Shear modulus, lattice parameter b and lattice parameter a for a set of crystals of space group P1 that contain nitrogen

Table 1 lists the shear modulus, lattice parameter b and lattice parameter a of 12 crystals of space group P1 that contain nitrogen, calculated at the PET-MAD-S 1.6+D3(BJ) level with UPET 0.3.1.

| crystal | shear modulus (GPa) | b (Å) | a (Å) |
|---|---|---|---|
| YAl6GaIn4N12 | 83.49 | 6.57 | 6.302 |
| Al10GaBN12 | 132.91 | 6.13 | 5.797 |
| Sc5Ga2InN8 | 59.40 | 5.90 | 5.857 |
| Zr2Zn4SiGeN8 | 70.68 | 5.67 | 5.214 |
| ZrZn4SiGeSnN8 | 79.16 | 5.62 | 5.251 |
| Al2Ga3InN6 | 105.85 | 5.56 | 5.555 |
| Al4GaInN6 | 112.06 | 5.51 | 5.512 |
| Mg3ZnSi2Ge2N8 | 104.03 | 5.35 | 5.071 |
| MgZnSiGeN4 | 107.41 | 5.34 | 5.081 |
| MgZn3Si2Ge2N8 | 109.96 | 5.33 | 5.090 |
| ScAl3B2N6 | 133.44 | 5.20 | 4.587 |
| Al3GaB2N6 | 161.94 | 5.08 | 4.657 |

There is a clear tendency for the lattice parameter a to be larger in crystals whose lattice parameter b is larger. For Zr2Zn4SiGeN8 and Al2Ga3InN6, the trend does not hold: the lattice parameter b is 5.67 Å for Zr2Zn4SiGeN8 and 5.56 Å for Al2Ga3InN6, whereas the lattice parameter a is 5.214 Å and 5.555 Å, respectively, so the lattice parameter a of Zr2Zn4SiGeN8 is smaller.

In Mg3ZnSi2Ge2N8 and MgZn3Si2Ge2N8 we find one more exception: Mg3ZnSi2Ge2N8 has the larger lattice parameter b (5.35 Å vs. 5.33 Å), while its lattice parameter a is smaller (5.071 Å vs. 5.090 Å). At 6.302 Å, the lattice parameter a of YAl6GaIn4N12 is the largest in the table. That of ScAl3B2N6, 4.587 Å, is the smallest.